Below are 13 sheets that contain antimony with their band gap, ionisation energy and electron affinity. All values are calculated: HSE06, run in VASP. All structures had been relaxed with PBEsol first.

```
crystal	band gap (eV)	ionisation energy (eV)	electron affinity (eV)
LiSbBr4	2.8	7.09	4.330
BaSb2Te4	1.3	5.62	4.350
ScInSb4Se8Br2	1.8	5.83	4.056
ScSbI6	3.1	6.51	3.446
Sb2BrClO2	2.7	7.32	4.597
BiSb3S6	1.3	6.16	4.905
MnBiSbTe4	1.1	4.88	3.796
Bi2Sb2Te5S	1.1	5.31	4.252
BiSbBr6	3.3	7.28	3.976
SrSbSe3	2.2	6.49	4.303
Bi3SbTeSe5	1.2	6.04	4.822
BiSb3Se6	1.0	5.81	4.774
BiSbCl6	3.7	7.74	4.036
```

The ionisation energy is highest for BiSbCl6, with 7.74 eV, and lowest for MnBiSbTe4, with 4.88 eV. A larger band gap tends to go with a higher ionisation energy, though not in every case. ScSbI6 and Sb2BrClO2 go against this. ScSbI6 has the larger band gap (3.1 eV against 2.7 eV), yet its ionisation energy is lower: 6.51 eV against 7.32 eV.